### Calculated values of density and minimum optical phonon frequency for crystals that contain platinum

We calculated the density and minimum optical phonon frequency of 10 crystals that contain platinum with EAM as implemented in LAMMPS 22 Jul 2025, and the values are collected in the table.

```
crystal              density (g/cm³)  min. optical phonon at Γ (cm⁻¹)
AuPt2 (CdI2 type)              20.58                               41
Pd5Pt (Pmmm)                   13.73                               61
CoNiPdPt (Cmmm)                13.49                               68
Co2NiPt (Amm2)                 13.26                               75
CoPd6Pt (R-3m)                 12.63                               63
Fe3Pd2Pt (P4/mmm)              12.10                               71
Fe3Ni7Pt2 (Pmmm)               11.76                               77
Fe2Co2NiPt (P4/mmm)            11.60                              109
Cu8Pt (I4/mmm)                 11.12                              114
Fe3Ni8Pt (C2/m)                10.29                               89
```

The minimum optical phonon frequency was highest for Cu8Pt (114 cm⁻¹) and lowest for AuPt2 (41 cm⁻¹). A tendency was seen for the minimum optical phonon frequency to be lower in crystals with a higher density. For CoNiPdPt and CoPd6Pt, the relation was reversed: CoNiPdPt had the higher density (13.49 g/cm³, compared with 12.63 g/cm³), yet its minimum optical phonon frequency (68 cm⁻¹) was higher than that of CoPd6Pt (63 cm⁻¹). Although the density of Fe3Ni7Pt2 (11.76 g/cm³) was close to that of Fe2Co2NiPt (11.60 g/cm³), the minimum optical phonon frequency differed markedly, at 77 cm⁻¹ against 109 cm⁻¹.